In the unnamed code, we ran r2SCAN+D3(BJ) calculations on 11 films with (100) faces. The table holds the resulting surface energy and electron affinity.

```
crystal        crystal structure    film  surface energy (J/m²)  electron affinity (eV)
ZnP2(100)                 Pna2_1   9.2 Å                    0.8                     3.6
ZnO(100)                P4_2/mnm   5.5 Å                    0.9                     3.6
BaCdPF(100)               P4/nmm  10.9 Å                    0.9                     2.5
V2O5(100)                   Pmmn   8.8 Å                    0.9                     5.7
ZrTiO4(100)                 Pmma   5.8 Å                    1.1                     4.0
AlGa4P5(100)                Imm2   5.8 Å                    1.2                     5.0
La4S3N2(100)                Pnnm  10.2 Å                    1.2                     3.2
ZrSO(100)                 P4/nmm   9.0 Å                    1.3                     4.2
SiGeSnN4(100)             P2_1/m  14.2 Å                    2.3                     5.0
GaAlN2(100)                P-4m2   4.7 Å                    2.6                     3.7
Sc4InN5(100)                C2/m  18.4 Å                    3.8                     3.3
```

The highest surface energy in the table belongs to Sc4InN5(100) and the lowest surface energy to ZnP2(100). For these crystals, knowing the electron affinity tells you little about the surface energy. If you split the table into the 4 crystals that contain nitrogen and the rest, the mean surface energy is 2.5 J/m² for the first group and 1.0 J/m² for the second.